## Calculated maximum atomic spin moment and density of states near the Fermi level for iron-doped crystals

For this comparison I took 16 iron-doped crystals and calculated their maximum atomic spin moment and density of states near the Fermi level with PBEsol, using VASP 6.6.1.

| crystal | crystal structure | defect | max. spin moment of an atom (μB) | DOS within 0.4 eV of the Fermi level (states/eV per atom) |
|---|---|---|---|---|
| TiCrN2 | P4/mmm | Fe-doped, cell of 32 atoms | 2.72 | 0.465 |
| ZrTiN2 | C2 | Fe-doped, cell of 32 atoms | 2.99 | 0.384 |
| Ni8Ge | I4/mmm | Fe-doped, cell of 27 atoms | 2.67 | 1.335 |
| Co | hcp | Fe-doped, cell of 36 atoms | 2.44 | 1.000 |
| NbCo4W | F-43m | Fe-doped, cell of 24 atoms | 2.44 | 1.512 |
| CrCo2Si | Heusler | Fe-doped, cell of 32 atoms | 2.77 | 0.715 |
| MnCrAs | P4/nmm | Fe-doped, cell of 24 atoms | 2.70 | 0.946 |
| Al3Cu5 | C2/m | Fe-doped, cell of 24 atoms | 2.38 | 0.382 |
| Zr2TiN3 | P-3m1 | Fe-doped, cell of 24 atoms | 3.09 | 0.358 |
| Ti2VN3 | I4/mmm | Fe-doped, cell of 30 atoms | 2.76 | 0.498 |
| NbAlCo2 | Heusler | Fe-doped, cell of 32 atoms | 0.98 | 0.543 |
| MnTe | NiAs type | Fe-doped, cell of 36 atoms | 3.71 | 0.552 |
| CsCoCl3 | P6_3/mmc | Fe-doped, cell of 30 atoms | 3.61 | 0.650 |
| CoCu | NiAs type | Fe-doped, cell of 36 atoms | 2.56 | 1.007 |
| CoNi2 | I4/mmm | Fe-doped, cell of 27 atoms | 2.59 | 1.144 |
| AlPt | P2_13 | Fe-doped, cell of 32 atoms | 1.75 | 0.318 |

The largest maximum atomic spin moment in the table belongs to Fe-doped MnTe, at 3.71 μB, and the smallest to Fe-doped NbAlCo2, at 0.98 μB. I looked for a link between the density of states near the Fermi level and the maximum atomic spin moment in these crystals and did not find a clear one. Nearly equal densities of states near the Fermi level need not mean similar maximum atomic spin moments. Fe-doped NbAlCo2 has 0.543 states/eV per atom and 0.98 μB, Fe-doped MnTe has 0.552 states/eV per atom and 3.71 μB.